Below we give the density and maximum zone-centre phonon frequency without LO shift for 12 crystals of two elements, as calculated with PET-OMAD-S in UPET. The mean atomic mass does not come from the calculations but follows directly from the formula.

| crystal | density (g/cm³) | mean atomic mass (u) | max. phonon at Γ, no LO shift (cm⁻¹) |
|---|---|---|---|
| La3Sn (Cu3Au type) | 7.368 | 133.9 | 108.12 |
| ZrTa2 (Fmmm) | 13.331 | 151.0 | 135.33 |
| IrW (Pmma) | 21.209 | 188.0 | 182.42 |
| Nb7V (P2/m) | 8.557 | 87.7 | 198.45 |
| ScPt3 (Cu3Au type) | 16.975 | 157.5 | 227.70 |
| InSe (I4/mcm) | 6.090 | 96.9 | 229.81 |
| W4Mo (R-3m) | 17.659 | 166.3 | 230.88 |
| BaAl4 (I4/mmm) | 3.551 | 49.1 | 323.68 |
| TiAl2 (Cmmm) | 3.624 | 33.9 | 345.64 |
| AlNi (P2_13) | 5.930 | 42.8 | 388.33 |
| Si7Sn (P-43m) | 3.035 | 39.4 | 476.18 |
| AlC (P6_3/mmc) | 2.844 | 19.5 | 659.35 |

A higher maximum zone-centre phonon frequency without LO shift mostly goes with a lower mean atomic mass in this set. W4Mo and La3Sn illustrate a departure: the maximum zone-centre phonon frequency without LO shift is 230.88 cm⁻¹ for W4Mo and 108.12 cm⁻¹ for La3Sn, but the mean atomic mass of W4Mo (166.3 u) is higher than that of La3Sn (133.9 u). The mean atomic mass separates InSe (96.9 u) from W4Mo (166.3 u), even though their maximum zone-centre phonon frequency without LO shift nearly matches (229.81 cm⁻¹ and 230.88 cm⁻¹).